A table of elastic constant C11, elastic constant C44 and Young's modulus for crystals of the Cu3Au type that contain zinc

The table below lists the elastic constant C11, elastic constant C44 and Young's modulus of 6 crystals of the Cu3Au type that contain zinc, all calculated with LDA in VASP.

| crystal | C11 (GPa) | C44 (GPa) | Young's modulus (GPa) |
|---|---|---|---|
| ZnFe3 | 239.4 | 140.0 | 196 |
| VZn3 | 221.9 | 105.1 | 205 |
| NbZn3 | 235.1 | 105.2 | 216 |
| TiZn3 | 159.5 | 90.2 | 142 |
| HfZn3 | 161.4 | 86.5 | 141 |
| ZnPt3 | 335.2 | 115.8 | 231 |

For elastic constant C11, the extremes are ZnPt3 (335.2 GPa), with the highest value, and TiZn3 (159.5 GPa), with the lowest value. There is a general tendency for the elastic constant C44 to be higher in crystals whose elastic constant C11 is higher. Exceptions exist. Take HfZn3: its elastic constant C11, 161.4 GPa, is higher than that of TiZn3, 159.5 GPa. Yet its elastic constant C44, 86.5 GPa, is lower than that of TiZn3, 90.2 GPa.